# Data set: band gaps of crystals of two elements

The data set covers 10 crystals of two elements. Their band gaps are computed values, from evGW@r2SCAN calculations run in VASP. The crystal structures had been relaxed beforehand with r2SCAN+rVV10, not with the method used for these calculations. The mean atomic mass is not a calculated result. It follows directly from the chemical formula.

| crystal | band gap (eV) | mean atomic mass (u) |
|---|---|---|
| BN (P6_3/mmc) | 6.71 | 12 |
| GeH4 (P2_12_12_1) | 10.14 | 15 |
| CS2 (rutile) | 6.15 | 25 |
| MoO3 (Cmcm) | 1.00 | 36 |
| Se2C (rutile) | 4.80 | 57 |
| WS2 (P6_3/mmc) | 1.58 | 83 |
| Te2C (rutile) | 2.21 | 89 |
| SnSe (Pnma) | 1.04 | 99 |
| WSe2 (P6_3/mmc) | 1.45 | 114 |
| WTe2 (P6_3/mmc) | 1.18 | 146 |

There is a broad tendency for a higher mean atomic mass to go with a smaller band gap. One counter-example is Te2C, whose mean atomic mass of 89 u is higher than the 36 u of MoO3. Even so, its band gap is larger, at 2.21 eV compared with 1.00 eV.